### Films with (11-20) faces that contain aluminium: calculated density of states near the Fermi level, work function and surface energy

For 19 films with (11-20) faces that contain aluminium, we calculated the density of states near the Fermi level, work function and surface energy with PBEsol, using VASP. The results are collected in the table below.

| crystal | crystal structure | film | DOS within 0.2 eV of the Fermi level (states/eV per atom) | work function (eV) | surface energy (J/m²) |
|---|---|---|---|---|---|
| VAl(11-20) | WC type | 6.8 Å | 1.07 | 4.1 | 2.1 |
| TiNbAl2Ru4(11-20) | R-3m | 4.3 Å | 0.90 | 4.7 | 2.7 |
| NbAlMo(11-20) | P3m1 | 11.3 Å | 0.75 | 4.5 | 2.3 |
| Al3Co(11-20) | R-3m | 5.6 Å | 0.70 | 4.3 | 1.6 |
| TiV3Al2C2(11-20) | P3m1 | 7.3 Å | 0.68 | 3.7 | 3.0 |
| Al3NiPt(11-20) | P3m1 | 4.1 Å | 0.66 | 4.8 | 1.7 |
| V2AlC(11-20) | P6_3/mmc | 5.8 Å | 0.60 | 4.0 | 3.1 |
| Al5NiCuPt2(11-20) | P3m1 | 8.1 Å | 0.52 | 4.6 | 1.5 |
| AlAgAu(11-20) | R3m | 4.4 Å | 0.52 | 4.7 | 1.2 |
| Al2NiAg(11-20) | R-3m | 8.4 Å | 0.52 | 4.4 | 1.4 |
| Al4CuRu(11-20) | R-3m | 8.1 Å | 0.48 | 4.5 | 1.5 |
| TiAlN2(11-20) | P3m1 | 4.7 Å | 0.44 | 3.2 | 1.8 |
| Al6Ni(11-20) | R-3m | 5.6 Å | 0.41 | 4.2 | 1.3 |
| AlAg(11-20) | R-3m | 10.2 Å | 0.40 | 4.3 | 1.0 |
| Li2AlGa2As(11-20) | P3m1 | 6.4 Å | 0.38 | 4.2 | 0.7 |
| Al4Ag3(11-20) | R3m | 4.4 Å | 0.37 | 4.5 | 1.1 |
| AlAuSn2(11-20) | P-3m1 | 4.5 Å | 0.36 | 4.4 | 0.7 |
| MgAl2Si2(11-20) | P-3m1 | 6.1 Å | 0.33 | 4.7 | 1.0 |
| ScAl2P3(11-20) | P-6m2 | 7.2 Å | 0.30 | 4.8 | 1.1 |

The density of states near the Fermi level and the surface energy broadly rise together: a higher density of states near the Fermi level usually goes with a higher surface energy. VAl(11-20) runs against this trend. Its density of states near the Fermi level is higher than that of V2AlC(11-20) (1.07 states/eV per atom against 0.60 states/eV per atom), yet its surface energy is lower (2.1 J/m² against 3.1 J/m²).